This section turns to 11 indium-doped crystals that contain oxygen, whose substitution energy and maximum atomic spin moment were computed with r2SCAN as implemented in the unnamed plane-wave code and are listed in the table that follows.

| crystal | crystal structure | defect | substitution energy (eV) | max. spin moment of an atom (μB) |
|---|---|---|---|---|
| BaNi2As2O8 | R-3 | In-doped, cell of 52 atoms | 0.86 | 1.68 |
| BaLa2PdO5 | P4/mbm | In-doped, cell of 36 atoms | 0.89 | 0.67 |
| LiNbO3 | R3c | In-doped, cell of 40 atoms | 4.35 | 0.52 |
| HfSiN2O | P2_1 | In-doped, cell of 30 atoms | 5.76 | 0.50 |
| Sr2Ti3O8 | C2/m | In-doped, cell of 26 atoms | 7.10 | 0.47 |
| SiGe3O8 | C2 | In-doped, cell of 24 atoms | 3.57 | 0.29 |
| SrLu2O4 | Cmcm | In-doped, cell of 28 atoms | 4.79 | 0.19 |
| Ba2ZrTiO6 | Pmm2 | In-doped, cell of 40 atoms | 6.59 | 0.13 |
| Sr4SnO6 | R-3c | In-doped, cell of 44 atoms | 2.45 | 0.12 |
| CdSnO3 | R-3 | In-doped, cell of 40 atoms | −0.18 | 0.10 |
| Mg2SiGeO6 | R3 | In-doped, cell of 40 atoms | 6.53 | 0.09 |

The highest substitution energy in the table is found for In-doped Sr2Ti3O8, namely 7.10 eV, and the lowest for In-doped CdSnO3, namely −0.18 eV. For the crystals considered here, knowing the maximum atomic spin moment says little about the substitution energy, as no consistent relation between them can be seen.

The defects considered here are neutral, and their energies refer to atoms exchanged with the pure elements.